This record gives calculated band gap, electron affinity and ionisation energy for 7 films with (11-20) faces. The calculations were run in the unnamed plane-wave code with PBEsol.

| crystal | crystal structure | film | band gap (eV) | electron affinity (eV) | ionisation energy (eV) |
|---|---|---|---|---|---|
| CsCd4As3(11-20) | R-3m | 4.5 Å | 1.10 | 2.79 | 3.89 |
| CsNiCl3(11-20) | P6_3/mmc | 14.2 Å | 0.60 | 4.70 | 5.30 |
| Ge3Sn(11-20) | P3m1 | 8.3 Å, H-capped | 1.10 | 3.52 | 4.62 |
| MgCdS2(11-20) | P3m1 | 12.2 Å | 2.28 | 4.00 | 6.28 |
| Sn(11-20) | R-3 | 7.0 Å, H-capped | 0.71 | 4.00 | 4.71 |
| Al3GaO6(11-20) | R-3 | 9.8 Å | 3.46 | 4.19 | 7.65 |
| BaNiO3(11-20) | P6_3mc | 5.6 Å | 0.87 | 3.56 | 4.44 |

The largest electron affinity in the table belonged to CsNiCl3(11-20), at 4.70 eV, and the smallest to CsCd4As3(11-20), at 2.79 eV. In most cases, the crystals with the larger electron affinity also showed the higher ionisation energy. CsNiCl3(11-20) and MgCdS2(11-20) went against this trend. CsNiCl3(11-20) had the larger electron affinity of the two (4.70 eV against 4.00 eV), yet its ionisation energy was lower: 5.30 eV against 6.28 eV.